**Computed volume per atom and density: elemental crystals**

For this exercise we took 12 elemental crystals and calculated their volume per atom and density with BLYP+D3(BJ), using the unnamed plane-wave code. The results are in the table.

| crystal | structure | volume per atom (Å³) | density (g/cm³) |
|---|---|---|---|
| Ni | hcp | 10.60 | 9.20 |
| Rh | P6_3/mmc | 13.84 | 12.35 |
| Pt | hcp | 15.50 | 20.91 |
| Al | P6_3/mmc | 15.51 | 2.89 |
| Au | fcc | 17.57 | 18.62 |
| Ge | I4_1/amd | 19.18 | 6.29 |
| Sn | Immm | 27.64 | 7.13 |
| Sn | I4_1/amd | 27.90 | 7.07 |
| Sn | diamond | 35.85 | 5.50 |
| I | Fmmm | 37.52 | 5.62 |
| Ba | P4/mmm | 55.40 | 4.12 |
| Rb | I4/mmm | 79.74 | 1.78 |

As a rule, a higher density went along with a smaller volume per atom in this table. The rule was a tendency, and it had exceptions. Not all crystals followed this. Compared with Al, Sn (I4_1/amd) had a higher density, 7.07 g/cm³ against 2.89 g/cm³, and still a larger volume per atom, 27.90 Å³ against 15.51 Å³.

Although Sn (I4_1/amd) had the larger volume per atom, it was the denser of the two. The reason was that its atoms were heavier on average: 119 u against 27 u for Al. Density is the mean atomic mass divided by the volume per atom, so the heavier atoms more than made up for the extra room. The tendency did not hold for Pt and Ni either. Although Pt had a higher density (20.91 g/cm³, compared with 9.20 g/cm³ for Ni), its volume per atom (15.50 Å³) was larger than that of Ni (10.60 Å³). Pt turned out denser than Ni even though its volume per atom was larger. This was because the mean atomic mass of Pt was 195 u, compared with 59 u for Ni. Since density equals mean atomic mass over volume per atom, the higher mass outweighed the larger volume.